Band gaps of crystals that contain caesium

The table holds calculated band gaps. It covers 6 crystals that contain caesium. The calculations used LDA in FLEUR. The crystal structures were relaxed beforehand with a different method, PBEsol. The mean atomic mass is taken directly from the formula.

```
crystal           mean atomic mass (u)  band gap (eV)
CsRbPtI6 (F-43m)                 130.5          0.248
CsI (CsCl type)                  129.9          3.666
CsBr (CsCl type)                 106.4          4.257
CsCl (CsCl type)                  84.2          5.041
CsLaS2 (R-3m)                     84.0          2.272
CsF (CsCl type)                   76.0          6.049
```

CsF has the largest band gap in the table, 6.049 eV. CsRbPtI6 has the smallest band gap, 0.248 eV. There is a negative tendency. Where the band gap is larger, the mean atomic mass is mostly lower. An exception: CsBr has a larger band gap than CsLaS2 (4.257 eV against 2.272 eV). Its mean atomic mass is higher all the same (106.4 u against 84.0 u). One element moves down its group in the series CsF 6.049 eV, CsCl 5.041 eV, CsBr 4.257 eV, CsI 3.666 eV. The band gap decreases at every step.